# Crystals that contain manganese: net spin moment per atom and band gap

We calculated the net spin moment per atom and band gap of 10 crystals that contain manganese. The method was PBE+U, and the runs were done in VASP. The atoms were not relaxed in these runs. That step had been done before, with PBEsol.

```
crystal                    net moment per atom (μB)  band gap (eV)
MnZnCdS3 (Imm2)                                0.00          2.164
MnO (R-3m)                                     0.00          2.001
MnS (R-3m)                                     0.00          2.159
CsMnF3 (cubic perovskite)                      0.00          5.151
Mn3FeF8 (P2/m)                                 0.08          2.973
Ca2Ti2MnO8 (C2/m)                              0.23          2.531
MgSc4MnSe8 (F-43m)                             0.36          0.752
Ca2TiMn2O8 (C2/m)                              0.46          1.706
La2HfMnO6 (P4/mmm)                             0.46          0.000
LaYMn2O6 (P-3m1)                               0.80          0.000
```

5 of the crystals contain oxygen. Their average band gap comes to 1.248 eV. The other crystals average 2.640 eV. Now compare the net spin moment per atom with the band gap. Crystals whose net spin moment per atom is larger mostly have a smaller band gap. This is a tendency, not a strict rule. Not every pair follows this. For Ca2Ti2MnO8, the net spin moment per atom is 0.23 μB, above the 0.00 μB of MnO. But the band gap of Ca2Ti2MnO8 is 2.531 eV, which is larger than the 2.001 eV of MnO.